On the net spin moment per atom and work function of films that contain copper

The table below lists the net spin moment per atom and work function of 13 films that contain copper. All values were calculated with PBEsol in SIESTA. A separate relaxation with PBE supplied the crystal structures.

| crystal | crystal structure | film | net moment per atom (μB) | work function (eV) |
|---|---|---|---|---|
| CoCu(11-20) | WC type | 7.5 Å | 0.829 | 4.173 |
| CoCuAuPt(110) | Pmm2 | 6.7 Å | 0.579 | 5.100 |
| Mn3Cu2O5(001) | – | 11 Å, Cu at the surface | 1.315 | 4.616 |
| Fe2CuAuBi2(001) | P-4m2 | 22.7 Å | 0.904 | 3.814 |
| Ti3Al2Cu(001) | P2/m | 20.4 Å | 0.131 | 4.215 |
| Ni3CuPt2(110) | – | 12 Å, Cu at the surface | 0.472 | 4.598 |
| CoNiCu(110) | I4mm | 3.5 Å | 0.843 | 4.721 |
| Al6Co5Ni5Cu4(110) | – | 10 Å, Cu at the surface | 0.146 | 4.656 |
| CoNi2Cu3(110) | Pmmm | 6.2 Å | 0.474 | 4.989 |
| MnCu5(001) | P2/m | 6.3 Å | 0.657 | 4.744 |
| AlCoCu(110) | half-Heusler | 3.9 Å | 0.350 | 4.140 |
| AlCo2Cu2(001) | I4/mmm | 7.3 Å | 0.308 | 4.407 |
| Fe2CoCu(110) | Pmmm | 4.2 Å | 1.855 | 4.758 |

The work function does not follow the net spin moment per atom in any evident way. At 1.855 μB, the net spin moment per atom of Fe2CoCu(110) is the largest in the table. At the other end stands Ti3Al2Cu(001), with 0.131 μB. Averaged over the 4 crystals that contain aluminium, the net spin moment per atom is 0.234 μB. For the remaining crystals the mean is 0.881 μB.